### Computed band gap and formation energy: crystals of space group P2_1/c

This page collects calculated band gap and formation energy for 12 crystals of space group P2_1/c. The calculations were carried out in GPAW at the PBEsol level.

\begin{tabular}{lrr}
\hline
crystal & band gap (eV) & formation energy (eV/atom) \\
\hline
Al9Rh2 & 0.00 & -0.4938 \\
AgIrTe4 & 0.00 & -0.1755 \\
IrWO4 & 0.00 & -1.3882 \\
MnRhS4 & 0.00 & -0.6915 \\
TiSiGe & 0.00 & -0.5857 \\
IrP2 & 0.72 & -0.7948 \\
Sn2Sb2O7 & 1.53 & -1.2607 \\
Na2Zn2S3 & 2.05 & -0.9140 \\
PbSe2O5 & 2.97 & -0.9522 \\
RbHSO4 & 5.65 & -1.6415 \\
CsHSO4 & 5.69 & -1.6576 \\
KHSO4 & 5.70 & -1.6388 \\
\hline
\end{tabular}

Formation energy and band gap tend to run in opposite directions: where the formation energy is higher, the band gap is mostly smaller. An exception is found for IrP2 and IrWO4: the formation energy of IrP2 is higher (−0.7948 eV/atom against −1.3882 eV/atom), yet its band gap is larger (0.72 eV against 0.00 eV).

The formation energy decreases at every step down the group in the series KHSO4 −1.6388 eV/atom, RbHSO4 −1.6415 eV/atom, CsHSO4 −1.6576 eV/atom. Of all crystals in the table, CsHSO4 has the lowest formation energy (−1.6576 eV/atom) and AgIrTe4 the highest (−0.1755 eV/atom). Band gaps from PBEsol are, as a rule, smaller than those obtained in measurements. Calculations of this kind do not show whether all of these crystals can be made. Some of them exist only on paper.